### Calculated net spin moment per atom and density of states near the Fermi level of crystals that contain vanadium

All entries in the table come from PBE calculations in VASP and give the net spin moment per atom and density of states near the Fermi level of 10 crystals that contain vanadium.

| crystal | structure | net moment per atom (μB) | DOS within 0.2 eV of the Fermi level (states/eV per atom) |
|---|---|---|---|
| HfVH3 | Cmcm | 0.119 | 0.526 |
| SrVS3 | P6_3/mmc | 0.149 | 0.716 |
| VIn2CS | P-6m2 | 0.150 | 0.643 |
| Nb3V2N5 | C2/m | 0.165 | 0.629 |
| HfVAsP | Imm2 | 0.170 | 0.638 |
| KLaV2O6 | P4/mmm | 0.183 | 0.306 |
| V2CdGeO6 | R3 | 0.200 | 0.602 |
| VInAsN | P3m1 | 0.264 | 0.547 |
| Ca2VMnO6 | P4/mmm | 0.275 | 0.212 |
| VCrO3 | R3 | 0.461 | 0.720 |

Of all entries, VCrO3 has the largest net spin moment per atom, at 0.461 μB, and HfVH3 the smallest net spin moment per atom, at 0.119 μB. The values of density of states near the Fermi level scatter without a clear dependence on net spin moment per atom. The mean net spin moment per atom is 0.280 μB among the 4 crystals that contain oxygen and 0.170 μB among the rest.